The table lists the degree of spin polarisation near the Fermi level and net spin moment per atom of 11 crystals that contain hydrogen. All values were calculated with PBEsol in VASP.

| crystal | structure | degree of spin polarisation (%) | net moment per atom (μB) |
|---|---|---|---|
| ZrVH3 | Cmcm | 14.1 | 0.10 |
| Li4TiH4 | I4/m | 16.0 | 0.28 |
| FeHO2 | Cmcm | 17.5 | 0.93 |
| MnHSe2 | Cmcm | 29.7 | 0.79 |
| FeSnH2 | Cmmm | 54.5 | 0.49 |
| FeCuH4 | Cmmm | 64.3 | 0.29 |
| TiCuPbH6 | F-43m | 65.3 | 0.07 |
| NaMnH4 | Cmmm | 69.5 | 0.48 |
| SrTiCuH6 | F-43m | 85.3 | 0.12 |
| BaTiCuH6 | F-43m | 86.8 | 0.11 |
| MnHO2 | Cmcm | 97.7 | 1.00 |

The net spin moment per atom ranges from 0.07 μB for TiCuPbH6 to 1.00 μB for MnHO2. The degree of spin polarisation near the Fermi level varies without a clear dependence on the net spin moment per atom. A mean net spin moment per atom of 0.76 μB is found for the 3 crystals that contain manganese. The other crystals give a mean of 0.30 μB.